# Crystals of space group I4/mmm: shear modulus, Poisson's ratio, elastic constant C44 and elastic constant C12

For 13 crystals of space group I4/mmm, we worked out the shear modulus, Poisson's ratio, elastic constant C44 and elastic constant C12. The method was PET-OMat-S, and the program was UPET 0.3.1. The table shows the values.

| crystal | shear modulus (GPa) | Poisson's ratio | C44 (GPa) | C12 (GPa) |
|---|---|---|---|---|
| Co5Ni4 | 97 | 0.27 | 139 | 56.2 |
| Ti4CN2 | 132 | 0.25 | 130 | 116.8 |
| Nb2Cr2C3 | 112 | 0.29 | 103 | 119.2 |
| Hf4NbN5 | 129 | 0.29 | 90 | 228.5 |
| NiAgRh2 | 61 | 0.34 | 84 | 164.7 |
| TiMo8 | 98 | 0.32 | 81 | 148.0 |
| ZrRu2Si2 | 78 | 0.32 | 68 | 133.2 |
| TiMn2Ga5 | 59 | 0.27 | 62 | 75.9 |
| NiIr2Si6 | 36 | 0.40 | 46 | 117.8 |
| TaAl2Pt | 21 | 0.44 | 13 | 155.7 |
| Na5Sr2Bi3 | 10 | 0.26 | 11 | 12.8 |
| In3Sn | 5 | 0.44 | 10 | 37.6 |
| Cu2PbS2 | 10 | 0.43 | 4 | 49.1 |

There is a trend in the table. Crystals with a higher elastic constant C44 tend to have a higher shear modulus. The trend does not hold for Co5Ni4 and Hf4NbN5. Co5Ni4 has an elastic constant C44 of 139 GPa and Hf4NbN5 one of 90 GPa. Still, the shear modulus of Co5Ni4 is lower: 97 GPa against 129 GPa.